This section reports the elastic constant C44 and longitudinal speed of sound of 8 crystals of two elements. The values were calculated with Quantum ESPRESSO, using PBEsol.

| crystal | structure | C44 (GPa) | longitudinal speed of sound (km/s) |
|---|---|---|---|
| FeRh | CsCl type | 126.94 | 5.9 |
| BePd | CsCl type | 88.48 | 5.8 |
| AlOs | CsCl type | 163.75 | 5.6 |
| WSi | CsCl type | 99.18 | 5.1 |
| SiS2 | P3_221 | 26.26 | 4.9 |
| Zr3Hg | Pm-3n | 53.57 | 4.7 |
| BeF2 | P3_121 | 28.71 | 4.4 |
| RbBr | CsCl type | 7.30 | 2.7 |

The elastic constants C44 range from 7.30 GPa for RbBr to 163.75 GPa for AlOs. The longitudinal speeds of sound roughly follow the elastic constants C44, with the higher longitudinal speeds of sound found mostly among the crystals of higher elastic constant C44. A counterexample is AlOs, whose elastic constant C44 (163.75 GPa) is higher than that of FeRh (126.94 GPa) but whose longitudinal speed of sound (5.6 km/s) is lower than the value for FeRh (5.9 km/s).